**Computed change in volume per atom and distance to the site's neighbours of point defects in crystals that contain tin**

Calculations with SevenNet-l3i5+D3(BJ) in SevenNet 0.13.0 supply the change in volume per atom and distance to the site's neighbours of 14 point defects in crystals that contain tin, and the table collects the results.

\begin{tabular}{lrrrr}
\hline
crystal & crystal structure & defect & change in volume (\%) & mean distance to neighbours (Å) \\
\hline
Sn2SeS3 & R-3m & Bi-doped, cell of 24 atoms & 1.8 & 3.053 \\
SnSe2 & CdI2 type & Sb-doped, cell of 27 atoms & -0.4 & 2.754 \\
Ba2ZrSnO6 & P4/mmm & Sb-doped, cell of 40 atoms & 0.2 & 2.035 \\
ZrSn3Se8 & P-3m1 & 12.5\% I & 6.6 & 3.049 \\
Zr2Sn2SeS7 & P3m1 & In-doped, cell of 36 atoms & -0.8 & 2.620 \\
Zn4GeSnO8 & F-43m & Sb-doped, cell of 28 atoms & 5.5 & 2.262 \\
MoSnS4 & P-6m2 & 11.1\% In & 0.2 & 2.583 \\
SnSeS & P3m1 & 20\% In & -2.4 & 2.733 \\
ZrSn3S8 & C2/m & 6.25\% Sb & 5.8 & 2.755 \\
Ba2TiSnO6 & Fm-3m & In-doped, cell of 40 atoms & 2.5 & 2.121 \\
ZrSnO4 & P-3m1 & P-doped, cell of 24 atoms & 1.9 & 2.495 \\
Li2CdSnS4 & Pmn2\_1 & Se-doped, cell of 32 atoms & 0.9 & 2.539 \\
SnPbI4 & R-3m & Sb-doped, cell of 24 atoms & -1.0 & 3.098 \\
PtSn2S6 & P-3m1 & N-doped, cell of 36 atoms & -0.9 & 2.116 \\
\hline
\end{tabular}

For this set of crystals, the change in volume per atom and the distance to the site's neighbours vary largely independently of one another.